**C-axis lattice thermal conductivity at 300 K and mean nearest-neighbour distance across crystals that contain antimony**

The table lists c-axis lattice thermal conductivity at 300 K and mean nearest-neighbour distance for 8 crystals that contain antimony, all computed with r2SCAN in the unnamed plane-wave code.

\begin{tabular}{lrrr}
\hline
crystal & structure & c-axis lattice thermal conductivity at 300 K (W/(m K)) & mean nearest-neighbour distance (Å) \\
\hline
GaB2SbAs2 & P3m1 & 37 & 2.1494 \\
AlGaSbP & P3m1 & 24 & 2.4462 \\
Ga7Sb6As & R3m & 20 & 2.6092 \\
Al7Sb6As & R3m & 31 & 2.6254 \\
Al2In3Sb5 & I-4m2 & 8 & 2.7586 \\
GaIn2Sb3 & I-4m2 & 10 & 2.7587 \\
Ga2In5Sb7 & R3m & 8 & 2.7644 \\
In7Sb6As & R3m & 10 & 2.7945 \\
\hline
\end{tabular}

- A higher c-axis lattice thermal conductivity at 300 K usually goes with a smaller mean nearest-neighbour distance.
- One exception is In7Sb6As. Its c-axis lattice thermal conductivity at 300 K is higher than that of Al2In3Sb5 (10 W/(m K) vs 8 W/(m K)), but its mean nearest-neighbour distance is larger (2.7945 Å vs 2.7586 Å).
- Down the group, the c-axis lattice thermal conductivity at 300 K goes down step by step (Al7Sb6As 31 W/(m K), Ga7Sb6As 20 W/(m K), In7Sb6As 10 W/(m K)).